# A table of density of states near the Fermi level and maximum atomic spin moment for crystals that contain nickel

The table below lists the density of states near the Fermi level and maximum atomic spin moment of 6 crystals that contain nickel, calculated with LDA in SIESTA 5.4.2. Before these calculations, the structures had been relaxed with a different method, PBE. Calculations like these do not tell us whether all of these crystals can be made. Some of them exist only on paper.

\begin{tabular}{lrrr}
\hline
crystal & structure & DOS within 0.2 eV of the Fermi level (states/eV per atom) & max. spin moment of an atom (μB) \\
\hline
MnNi4Cu3 & I4/mmm & 1.0 & 3.2 \\
HfFeCo3Ni3 & P4mm & 0.9 & 2.7 \\
FeCo3Ni3Pt & P4mm & 1.2 & 2.7 \\
FeCo3Ni3Pd & P4mm & 1.2 & 2.6 \\
NiPd5 & P-3m1 & 1.9 & 0.9 \\
Ni3Pt & Cu3Au type & 1.8 & 0.6 \\
\hline
\end{tabular}

MnNi4Cu3 has the largest maximum atomic spin moment, 3.2 μB, and Ni3Pt the smallest, 0.6 μB. Compare the density of states near the Fermi level and maximum atomic spin moment columns: a higher density of states near the Fermi level tends to go with a smaller maximum atomic spin moment. Not every pair follows this. For MnNi4Cu3 and HfFeCo3Ni3 the density of states near the Fermi level is 1.0 states/eV per atom and 0.9 states/eV per atom, and the maximum atomic spin moment is 3.2 μB and 2.7 μB, so MnNi4Cu3 has the higher density of states near the Fermi level but the larger maximum atomic spin moment.